Crystals of three elements and their elastic constant C44 and Poisson's ratio

Here we collect 13 crystals of three elements. For each one the table gives the elastic constant C44 and Poisson's ratio, calculated with PET-MAD-S 1.6 using UPET 0.3.1.

```
crystal	structure	C44 (GPa)	Poisson's ratio
Al6CuIr	P-6m2	31	0.4349
GaInS3	R3c	6	0.4098
Cd4HgSe5	I-4m2	21	0.3613
Tl3S3N	R3m	4	0.3446
ScAuGe	half-Heusler	55	0.3307
Li2AlRu	F-43m	64	0.3084
SrNbO3	cubic perovskite	62	0.2947
Cs2WCl6	Fm-3m	10	0.2515
HfTa3C4	P4/mmm	97	0.2495
Hf3Si3N8	R-3m	144	0.2406
ScInN2	P4/mmm	135	0.2361
InB3As4	P-43m	78	0.2344
Si4GeC5	I-4m2	225	0.1689
```

Among these crystals, Si4GeC5 has the highest elastic constant C44 (225 GPa) and Tl3S3N the lowest (4 GPa). On the whole, a higher Poisson's ratio goes with a lower elastic constant C44 in this table. Expect some exceptions. The tendency does not hold for Al6CuIr and Tl3S3N. The Poisson's ratio of Al6CuIr is 0.4349 and that of Tl3S3N is 0.3446, but the elastic constant C44 of Al6CuIr (31 GPa) is higher than that of Tl3S3N (4 GPa).